For 7 crystals of two elements, the table gives the band gap, estimated Vickers hardness and volume per atom obtained from PW91 calculations in SIESTA.

```
crystal	band gap (eV)	estimated Vickers hardness (GPa)	volume per atom (Å³)
Ge5C3 (P-43m)	0.000	13.80	15.1
InAs (zinc blende)	0.000	3.76	29.8
InN (zinc blende)	0.000	7.05	16.5
Si3Ge5 (P-43m)	0.261	8.08	22.8
SiSn (P3m1)	0.287	5.64	28.3
SiSn (zinc blende)	0.327	5.81	28.3
InP (wurtzite)	0.510	4.68	26.8
```

Taken over the whole table, a lower estimated Vickers hardness is mostly found together with a larger volume per atom. The tendency does not hold for SiSn (zinc blende) and InP. Of the two, SiSn (zinc blende) has the larger volume per atom (28.3 Å³ against 26.8 Å³), while its estimated Vickers hardness is higher: 5.81 GPa against 4.68 GPa. Averaged over the 3 crystals that contain indium, the estimated Vickers hardness comes to 5.16 GPa. For the others the mean is 8.33 GPa. At 13.80 GPa, the estimated Vickers hardness of Ge5C3 is the highest in the set. That of InAs, 3.76 GPa, is the lowest.